For 10 crystals that contain selenium, density of states near the Fermi level and mean nearest-neighbour distance were calculated with revTPSS in VASP 6.6.1 and are tabulated below. The column of mean atomic mass needs no calculation, since the formula fixes it.

```
crystal          structure  DOS within 0.2 eV of the Fermi level (states/eV per atom)  mean nearest-neighbour distance (Å)  mean atomic mass (u)
LiTiSe2              P-3m1                                                      0.575                                 2.61                    53
CuSe             rock salt                                                      0.502                                 2.53                    71
CuSe              wurtzite                                                      0.712                                 2.34                    71
MnZnTeSe              P3m1                                                      0.284                                 2.72                    82
RuSe2               rutile                                                      0.494                                 2.44                    86
KTaSe3    cubic perovskite                                                      0.410                                 2.75                    91
MnCdTeSe              P3m1                                                      0.167                                 2.81                    93
CdSe             rock salt                                                      0.270                                 2.84                    96
Cd3TeSe2              Immm                                                      0.170                                 2.83                   104
Cd3Te2Se             P-3m1                                                      0.287                                 2.94                   112
```

The largest mean nearest-neighbour distance belongs to Cd3Te2Se (2.94 Å), the smallest to CuSe (wurtzite) (2.34 Å). Broadly, a crystal with a higher mean atomic mass also has a larger mean nearest-neighbour distance. An exception: RuSe2 has the higher mean atomic mass (86 u against 53 u for LiTiSe2) but a smaller mean nearest-neighbour distance (2.44 Å against 2.61 Å).